## Density, volume per atom and density of states near the Fermi level for elemental crystals

For 12 elemental crystals, the table lists density, volume per atom and density of states near the Fermi level as calculated at the revTPSS level in VASP.

```
crystal  structure  density (g/cm³)  volume per atom (Å³)  DOS within 0.2 eV of the Fermi level (states/eV per atom)
W              fcc             19.0                 16.11                                                      1.258
Rh             fcc             12.5                 13.68                                                      1.290
Tc             hcp             11.5                 14.10                                                      0.966
Ag             fcc             10.8                 16.66                                                      0.262
Sn             fcc              7.5                 26.11                                                      0.523
Sn        I4_1/amd              7.4                 26.57                                                      0.457
Zr             fcc              6.7                 22.63                                                      1.441
La             fcc              6.7                 34.57                                                      1.776
Sn         diamond              5.6                 35.06                                                      0.060
Ba             bcc              3.7                 61.50                                                      1.341
Al             fcc              2.8                 16.07                                                      0.388
Mg        P6_3/mmc              1.8                 22.70                                                      0.431
```

La has the highest density of states near the Fermi level in the table, at 1.776 states/eV per atom, and Sn (diamond) the lowest, at 0.060 states/eV per atom. There is no evident tendency linking density and density of states near the Fermi level among these entries. Mean density of states near the Fermi level: 0.347 states/eV per atom for the 3 crystals that contain tin, 1.017 states/eV per atom for the rest.